# Table of volume per atom and Fermi velocity for crystals that contain tantalum

We calculated the volume per atom and Fermi velocity of 8 crystals that contain tantalum with PBEsol, using SIESTA, and list them in the following table.

```
crystal   structure  volume per atom (Å³)  mean Fermi velocity (×10⁵ m/s)
TaCo3    Cu3Au type                11.561                             2.5
ScTaH2         Pmmm                11.159                             3.4
TaAlCo2      P4/mmm                12.504                             3.5
TiTaRu2     Heusler                14.913                             3.5
TaVRu2       P4/mmm                14.354                             3.6
Ta2Ru        I4/mmm                16.246                             3.9
TaGa           Cmmm                16.205                             5.8
TaSi           Cmmm                15.409                             8.4
```

Values of Fermi velocity range from 2.5 ×10⁵ m/s for TaCo3 to 8.4 ×10⁵ m/s for TaSi. Across the table, a larger volume per atom and a higher Fermi velocity generally occur together. Ta2Ru runs against this trend: its volume per atom is larger than that of TaSi (16.246 Å³ against 15.409 Å³), yet its Fermi velocity is lower (3.9 ×10⁵ m/s against 8.4 ×10⁵ m/s).